# Screening crystals of space group Pc by formation energy, density and mean nearest-neighbour distance

The table below lists the formation energy, density and mean nearest-neighbour distance of 16 crystals of space group Pc, calculated with PBEsol in VASP.

| crystal | formation energy (eV/atom) | density (g/cm³) | mean nearest-neighbour distance (Å) |
|---|---|---|---|
| Hg2BiSbAs2 | 0.0747 | 9.067 | 2.83 |
| TaNbSb2 | -0.1088 | 10.392 | 2.77 |
| HfTiTe4 | -0.5747 | 7.740 | 2.77 |
| Nb4Bi2SbAs | -0.0780 | 9.898 | 2.70 |
| BaHg2Si2Te7 | -0.2992 | 6.218 | 2.65 |
| InAgTeSe | -0.2799 | 5.920 | 2.64 |
| TaNbAs2 | -0.6767 | 10.272 | 2.60 |
| CaLi2ZrS4 | -1.6359 | 2.986 | 2.55 |
| MgZnPI | -0.4890 | 3.753 | 2.45 |
| MgZnCl4 | -1.4837 | 2.379 | 2.28 |
| Cu3PS4 | -0.1972 | 4.179 | 2.15 |
| ScGaInN3 | -0.7318 | 5.511 | 2.01 |
| TaSbO4 | -2.2550 | 7.729 | 1.98 |
| TiVO4 | -2.7829 | 4.480 | 1.85 |
| CdSe2C2 | 0.8607 | 5.764 | 1.85 |
| KH2Cl3O | -1.0728 | 1.867 | 1.77 |

Hg2BiSbAs2 has the largest mean nearest-neighbour distance in the set, at 2.83 Å, while the smallest mean nearest-neighbour distance belongs to KH2Cl3O, at 1.77 Å. Sorting the table by density shows the mean nearest-neighbour distance mostly increasing along with it. The rule does not hold for every pair. Although TaSbO4 has the higher density (7.729 g/cm³, compared with 2.986 g/cm³ for CaLi2ZrS4), its mean nearest-neighbour distance of 1.98 Å is smaller than the 2.55 Å of CaLi2ZrS4. Likewise, CdSe2C2 has a higher density than MgZnCl4 (5.764 g/cm³ and 2.379 g/cm³), and yet the mean nearest-neighbour distance is smaller for CdSe2C2, with 1.85 Å as opposed to 2.28 Å for MgZnCl4.